**A survey of volume per atom and transverse speed of sound in crystals that contain gallium**

Using UPET with PET-OMat-S, the volume per atom and transverse speed of sound were calculated for 18 crystals that contain gallium, and the results are gathered in the table.

```
crystal            volume per atom (Å³)  transverse speed of sound (km/s)
GaB4P5 (Cm)                       13.25                               5.7
Sc4GaInN6 (Pmmm)                  11.53                               4.6
ScAlGa3InN6 (R3)                  12.67                               3.8
Ga5In3N8 (P3m1)                   13.35                               3.6
GaP (wurtzite)                    20.91                               3.4
ScGaIn2O6 (P-6m2)                 12.63                               3.3
V3Ga3N8 (Pm)                      12.89                               3.2
GaAlAs2 (P3m1)                    23.67                               3.0
GaIn2P3 (Cmc2_1)                  24.41                               2.9
AlGaInAs3 (Cc)                    25.48                               2.6
Al2Ga2Se3S3 (P1)                  24.48                               2.5
AlGaIn2SeS5 (P1)                  21.05                               2.4
AlGa3Au2P6 (Cm)                   20.95                               2.2
Ga4Bi2AsP (Cm)                    27.82                               2.0
Zn3GaNi3Pb (Amm2)                 14.61                               1.7
AlGaTl4Sb6 (Pm)                   35.87                               1.6
Ga2In2Te5S (Cm)                   34.06                               1.6
Ga3Ag2 (P-3m1)                    19.40                               1.1
```

There is a general trend for the volume per atom to be smaller where the transverse speed of sound is higher. AlGaInAs3 does not fit this tendency: its transverse speed of sound is higher than that of Ga3Ag2 (2.6 km/s against 1.1 km/s), yet its volume per atom is larger (25.48 Å³ against 19.40 Å³). GaIn2P3 and Zn3GaNi3Pb also go against the tendency. With 2.9 km/s, GaIn2P3 has the higher transverse speed of sound of the two (Zn3GaNi3Pb: 1.7 km/s), but its volume per atom of 24.41 Å³ is larger than the 14.61 Å³ found for Zn3GaNi3Pb. The highest transverse speed of sound in the table belongs to GaB4P5 (5.7 km/s), and the lowest to Ga3Ag2 (1.1 km/s).